Calculated minimum direct gap and electron affinity of films that contain gallium

Calculated minimum direct gap and electron affinity (method r2SCAN, code unnamed) are tabulated for 7 films that contain gallium.

| crystal | crystal structure | film | minimum direct gap (eV) | electron affinity (eV) |
|---|---|---|---|---|
| GaInF6(11-20) | R-3 | 5.2 Å | 4.67 | 5.561 |
| TaGaO4(010) | P2/c | 16.7 Å | 3.83 | 4.061 |
| GaBiO3(001) | Pcca | 9.9 Å | 2.19 | 2.420 |
| GaIn3P4(010) | Cm | 8.2 Å | 1.76 | 3.864 |
| AlGaInAs3(10-10) | P6_3mc | 10.6 Å | 1.17 | 3.909 |
| GaInO3(001) | C2/m | 17.7 Å | 1.16 | 5.593 |
| GaSb(110) | zinc blende | 17.1 Å | 0.85 | 3.984 |

No systematic dependence of the minimum direct gap on the electron affinity is apparent. For TaGaO4(010) and GaSb(110) the electron affinity nearly matches (4.061 eV, 3.984 eV), while the minimum direct gap clearly does not (3.83 eV, 0.85 eV).